## Calculated maximum zone-centre phonon frequency without LO shift, bulk modulus and minimum optical phonon frequency of crystals of three elements

Calculated with BEEF-vdW in VASP, the maximum zone-centre phonon frequency without LO shift, bulk modulus and minimum optical phonon frequency of 10 crystals of three elements are collected in the table below.

| crystal | structure | max. phonon at Γ, no LO shift (cm⁻¹) | bulk modulus (GPa) | min. optical phonon at Γ (cm⁻¹) |
|---|---|---|---|---|
| NaBeBi | P6_3/mmc | 471.2 | 29.1 | 31.00 |
| ScAuTe2 | R-3m | 229.6 | 36.5 | 42.81 |
| Sr3InO | Pm-3m | 215.2 | 36.0 | 79.95 |
| Y3GaO | Pm-3m | 415.0 | 84.1 | 106.63 |
| CuPd2Ge | Heusler | 176.6 | 131.2 | 121.12 |
| Y2Sc2O | P4/mmm | 416.4 | 68.4 | 121.62 |
| Y3ScO | Pm-3m | 302.0 | 66.6 | 137.34 |
| FeCo2Pb | Heusler | 189.4 | 128.1 | 142.97 |
| TaCuRu2 | Heusler | 191.2 | 222.0 | 144.62 |
| Y3AlO | Pm-3m | 405.3 | 85.0 | 146.38 |

Where minimum optical phonon frequency is higher, bulk modulus is usually higher too. One exception: Y3ScO has the higher minimum optical phonon frequency (137.34 cm⁻¹ against 106.63 cm⁻¹ for Y3GaO), yet its bulk modulus (66.6 GPa) is lower than that of Y3GaO (84.1 GPa). Y3AlO and CuPd2Ge form a further exception. Y3AlO has the higher minimum optical phonon frequency (146.38 cm⁻¹ against 121.12 cm⁻¹), yet its bulk modulus (85.0 GPa) is lower than that of CuPd2Ge (131.2 GPa). Bulk modulus ranges from 29.1 GPa for NaBeBi up to 222.0 GPa for TaCuRu2. TaCuRu2 and Y3AlO have nearly the same minimum optical phonon frequency (144.62 cm⁻¹ and 146.38 cm⁻¹) but clearly different bulk moduli (222.0 GPa and 85.0 GPa).